### Comparing Poisson's ratio, maximum zone-centre phonon frequency without LO shift and volume per atom among crystals that contain copper

The table below lists the calculated Poisson's ratio, maximum zone-centre phonon frequency without LO shift and volume per atom of 10 crystals that contain copper, obtained with PET-OMat-S in UPET 0.3.1.

| crystal | structure | Poisson's ratio | max. phonon at Γ, no LO shift (cm⁻¹) | volume per atom (Å³) |
|---|---|---|---|---|
| VCuGe2O6 | R3 | 0.32 | 679.11 | 10.40 |
| CoNi2Cu | R3m | 0.31 | 292.70 | 11.02 |
| CuSn4 | Ccce | 0.35 | 147.57 | 25.02 |
| NiCu2Ru3Mo2 | C222 | 0.37 | 239.74 | 13.44 |
| Nb2CoCu | Pm | 0.34 | 247.42 | 14.67 |
| CoCu3 | Cmmm | 0.33 | 265.26 | 11.55 |
| CuAsTe2 | P-4m2 | 0.42 | 170.02 | 28.86 |
| CuRu3 | Pmm2 | 0.31 | 253.05 | 13.42 |
| Al4NiCu2Ag | Pmmm | 0.37 | 347.20 | 13.76 |
| AlCuAg2 | Cm | 0.36 | 263.61 | 15.53 |

The maximum zone-centre phonon frequency without LO shift spans from 147.57 cm⁻¹ for CuSn4 up to 679.11 cm⁻¹ for VCuGe2O6. Broadly, crystals with a larger volume per atom tend to have a lower maximum zone-centre phonon frequency without LO shift. AlCuAg2 does not fit this tendency: its volume per atom is larger than that of NiCu2Ru3Mo2 (15.53 Å³ against 13.44 Å³), yet its maximum zone-centre phonon frequency without LO shift is higher (263.61 cm⁻¹ against 239.74 cm⁻¹).